**Band gaps for crystals of space group Pmm2**

For 8 crystals of space group Pmm2, FLEUR calculations at the LDA (VWN) level give the band gaps shown below. Structural relaxation used a different method, PBEsol. The mean atomic mass is not a calculated result. It follows from the formula.

\begin{tabular}{lrr}
\hline
crystal & band gap (eV) & mean atomic mass (u) \\
\hline
Si3GeC4 & 1.389 & 25.62 \\
Si3PbC4 & 0.856 & 42.44 \\
Cu5AgPtIr & 0.000 & 101.61 \\
GaInSbAs & 0.000 & 95.31 \\
ZrTaSiGe & 0.000 & 93.22 \\
Mn2Co2Ni3Pd & 0.000 & 63.78 \\
Al4As3P & 1.218 & 45.46 \\
Si3SnC4 & 0.917 & 31.38 \\
\hline
\end{tabular}

By and large, the crystals with the larger band gap are those with the lower mean atomic mass. Compare Al4As3P with Si3PbC4. With 1.218 eV, Al4As3P has the larger band gap (against 0.856 eV), yet its mean atomic mass of 45.46 u is higher than the 42.44 u of Si3PbC4. Mean band gap: 1.054 eV for the 3 crystals that contain carbon, 0.244 eV for the rest.